**Computed electron affinity, ionisation energy and band gap for films that contain nitrogen**

Calculated values of the electron affinity, ionisation energy and band gap are reported for 10 films that contain nitrogen. Quantum ESPRESSO was used throughout, with PBEsol as the method.

| crystal | crystal structure | film | electron affinity (eV) | ionisation energy (eV) | band gap (eV) |
|---|---|---|---|---|---|
| Al2In2AsN3(010) | Cm | 5.3 Å | 4.552 | 5.1 | 0.546 |
| Ga5In3Sb2N10(11-20) | – | 8 Å, Sb at the surface | 3.683 | 5.0 | 1.342 |
| AlGaB2N4(11-20) | P3m1 | 7.2 Å | 2.949 | 5.1 | 2.192 |
| YSc4N5(110) | I4/m | 5.1 Å | 2.840 | 3.9 | 1.099 |
| Sc2AlN3(001) | Immm | 18.3 Å | 2.796 | 3.4 | 0.598 |
| ScAlN2(10-10) | R-3m | 3.5 Å | 2.764 | 4.4 | 1.653 |
| YSc2InN4(100) | I-4m2 | 4.6 Å | 2.640 | 3.6 | 0.976 |
| Y2ScAlN4(11-20) | R3m | 8.1 Å | 2.557 | 3.1 | 0.525 |
| TaNO(010) | P2_1/c | 10.1 Å | 2.534 | 3.2 | 0.657 |
| Ca3BN3(110) | P4/mmm | 7.5 Å | 2.074 | 2.9 | 0.850 |

The mean ionisation energy amounts to 4.6 eV for the 3 crystals that contain indium and to 3.7 eV for the others. A higher ionisation energy is generally accompanied by a larger electron affinity, although the trend is not strict. An exception is found for AlGaB2N4(11-20) and Ga5In3Sb2N10(11-20). The ionisation energy of AlGaB2N4(11-20) is higher (5.1 eV against 5.0 eV), yet its electron affinity is smaller (2.949 eV against 3.683 eV).